This table gives calculated values of the Young's modulus, longitudinal speed of sound and elastic constant C13 for 12 crystals of space group I-4m2 that contain sulfur. The calculations were carried out with PET-OMAD-S in UPET.

```
crystal    Young's modulus (GPa)  longitudinal speed of sound (km/s)  C13 (GPa)
Zn4BeS5                    98.69                                 5.7      63.42
Be2CdS3                    98.67                                 6.0      62.90
Zn4CdS5                    77.11                                 5.0      60.56
Zn3Te2S                    69.18                                 4.1      42.93
Mg4CdS5                    46.75                                 5.5      50.35
Cd4HgS5                    44.54                                 3.9      54.04
Cd3TeS2                    39.86                                 3.7      46.28
Cd3Te2S                    37.84                                 3.4      38.87
Hg5Se2S3                   37.60                                 3.0      49.49
Hg5Se4S                    37.35                                 2.9      46.58
MgCd2Te2S                  34.31                                 3.5      37.77
Hg3Te2S                    33.55                                 2.8      40.00
```

Crystals with a higher Young's modulus tend to have a higher longitudinal speed of sound as well, although the relation is not strict. Not every pair follows this rule. With 37.60 GPa against 34.31 GPa, Hg5Se2S3 has a higher Young's modulus than MgCd2Te2S, but its longitudinal speed of sound is lower: 3.0 km/s compared with 3.5 km/s. In the series Zn3Te2S 4.1 km/s, Cd3Te2S 3.4 km/s, Hg3Te2S 2.8 km/s, only one element changes, moving down a group of the periodic table, and the longitudinal speed of sound falls at each step. The highest longitudinal speed of sound in the table belongs to Be2CdS3 (6.0 km/s), while Hg3Te2S has the lowest (2.8 km/s).